Below are maximum shift of a host atom and defect formation energy for 12 point defects in crystals that contain indium. The values were computed with MACE-MPA-0, using MACE.

```
crystal	crystal structure	defect	max. shift of a host atom (Å)	defect formation energy (eV)
GaInAs2	Pm	As interstitial, cell of 33 atoms	1.34	1.77
Sc2GaInO6	P-3m1	Ga interstitial, cell of 31 atoms	1.14	0.85
InAu7O4	C2/m	H interstitial, cell of 37 atoms	0.83	-0.03
InAg6Sn	P4/mmm	Sn interstitial, cell of 33 atoms	0.63	2.18
AlIn2As2P	Imm2	Al vacancy, cell of 29 atoms	0.40	2.93
InBiBr6	–	Bi vacancy, sheet, cell of 31 atoms	0.36	4.26
AlGa3In2N6	P3m1	Al-on-In antisite (site 1 of 2), cell of 36 atoms	0.25	-3.41
AlInO3	R3c	In-on-Al antisite, cell of 40 atoms	0.19	4.31
GaIn3N4	P3m1	In-on-Ga antisite (site 2 of 2), cell of 48 atoms	0.17	0.60
GaInO3	R-3	In-on-Ga antisite, cell of 40 atoms	0.16	0.94
Ga3In2Sb2As3	R3m	Sb-on-In antisite (next to 1 As and 3 Sb), cell of 30 atoms	0.10	0.84
ScInN2	Pmm2	In-on-Sc antisite (site 3 of 3), cell of 24 atoms	0.06	4.48
```

For these crystals, defect formation energy and maximum shift of a host atom are not related in any evident way. For the Ga interstitial in Sc2GaInO6 and the Sb-on-In antisite in Ga3In2Sb2As3, defect formation energy is almost the same (0.85 eV, 0.84 eV), while maximum shift of a host atom is clearly not (1.14 Å, 0.10 Å).